**Density of states near the Fermi level and density in crystals that contain gold**

Here we compare 14 crystals that contain gold. We calculate their density of states near the Fermi level and density with PBE+D3, using CP2K. We obtain the mean atomic mass from the formula alone, not from the calculations.

```
crystal	structure	mean atomic mass (u)	DOS within 0.2 eV of the Fermi level (states/eV per atom)	density (g/cm³)
GaAuTe2	R-3m	130.47	0.50	8.9
AlAuBr4	R-3m	90.59	1.00	5.8
CsAu2	P6/mmm	175.62	0.21	8.7
Ga2Au	antifluorite	112.14	0.31	9.8
Au4C3	R-3m	117.70	0.43	13.4
AlAuCl4	R-3m	60.96	1.09	4.6
Al2Au	antifluorite	83.64	0.30	7.8
Li3Au	Fm-3m	54.45	0.30	6.4
Au5Bi	R32	198.97	0.24	16.9
NaAu2	P6/mmm	138.98	0.24	12.4
SrAuSi3	I4mm	73.77	0.25	6.4
InAu	CsCl type	155.89	0.45	12.5
Au2Bi	P6_3/mmc	200.97	0.36	15.2
In2AuSb3	Imm2	131.98	0.44	6.6
```

The density ranges from 4.6 g/cm³ for AlAuCl4 to 16.9 g/cm³ for Au5Bi. Crystals with a higher mean atomic mass mostly have a higher density as well. Compare CsAu2 and Au4C3. The mean atomic mass of CsAu2 is higher, 175.62 u against 117.70 u, but its density is lower: 8.7 g/cm³ against 13.4 g/cm³. Why is CsAu2 less dense than Au4C3 although its atoms are heavier? Density equals mean atomic mass over volume per atom, and the volume per atom of CsAu2 is 33.64 Å³, against 14.63 Å³ for Au4C3. That larger volume more than makes up for the heavier atoms. We find a further counterexample in In2AuSb3 and Ga2Au. The mean atomic mass of In2AuSb3 is higher (131.98 u compared with 112.14 u), but the density of In2AuSb3 is lower than that of Ga2Au, at 6.6 g/cm³ against 9.8 g/cm³. The volume per atom explains the result. For In2AuSb3 it is 33.36 Å³, for Ga2Au only 18.99 Å³. Since density is the mean atomic mass divided by this volume, In2AuSb3 ends up less dense even though its atoms weigh more. The 3 crystals that contain aluminium have a mean density of 6.1 g/cm³, while the others average 10.7 g/cm³.